We calculated elastic constant C13 and minimum optical phonon frequency for 10 crystals that contain indium with PBEsol, running VASP 6.6.1. The values follow.

\begin{tabular}{lrr}
\hline
crystal & C13 (GPa) & min. optical phonon at Γ (cm⁻¹) \\
\hline
Ga3In2As2P3 (R3m) & 37 & 37 \\
InPO4 (P3\_121) & 9 & 27 \\
In2CuSbS2 (I-4m2) & 50 & 31 \\
Al2GaIn2Sb5 (R3m) & 27 & 26 \\
InPO4 (I4\_1/amd) & 126 & 100 \\
In3NiAg (P3m1) & 50 & 76 \\
Y2InN3 (I4/mmm) & 103 & 103 \\
V2InN (P6\_3/mmc) & 123 & 67 \\
In2CuAu (P-3m1) & 73 & 97 \\
Li2LuInO4 (I-4m2) & 72 & 89 \\
\hline
\end{tabular}

Elastic constant C13 and minimum optical phonon frequency tend to rise together in this table. V2InN and In2CuAu go against this tendency. The elastic constant C13 of V2InN is 123 GPa and that of In2CuAu is 73 GPa, but the minimum optical phonon frequency of V2InN, 67 cm⁻¹, is lower than that of In2CuAu, 97 cm⁻¹. The minimum optical phonon frequency is highest for Y2InN3 and lowest for Al2GaIn2Sb5.